Here are 7 films with (11-20) faces that contain nitrogen, each with its ionisation energy, surface energy and mean nearest-neighbour distance. The numbers come from calculations with LDA, run in Quantum ESPRESSO 7.5.

```
crystal          crystal structure   film  ionisation energy (eV)  surface energy (J/m²)  mean nearest-neighbour distance (Å)
YSc2AlN4(11-20)                R3m  7.9 Å                    3.48                  2.666                                 2.06
ScGaN2(11-20)                 R-3m  7.7 Å                    4.21                  2.601                                 2.05
ScAlN2(11-20)                  R3m  6.5 Å                    4.60                  1.739                                 1.88
InN(11-20)                wurtzite  7.0 Å                    5.61                  1.611                                 2.07
GaInN2(11-20)                 P3m1  8.3 Å                    5.68                  1.578                                 1.94
B2PN(11-20)                    R3m  8.6 Å                    4.98                  0.790                                 1.62
GaInAsN(11-20)                P3m1  7.1 Å                    4.77                  0.032                                 2.13
```

The ionisation energy spans a range from 3.48 eV for YSc2AlN4(11-20) to 5.68 eV for GaInN2(11-20). Look down the table, and a pattern appears. A higher ionisation energy generally goes with a lower surface energy. InN(11-20) and GaInAsN(11-20) break the pattern. The ionisation energy of InN(11-20), 5.61 eV, is higher than the 4.77 eV of GaInAsN(11-20). Even so, its surface energy is higher: 1.611 J/m² against 0.032 J/m². Crystals that contain scandium number 3 here. They have a mean ionisation energy of 4.10 eV, while the others have one of 5.26 eV.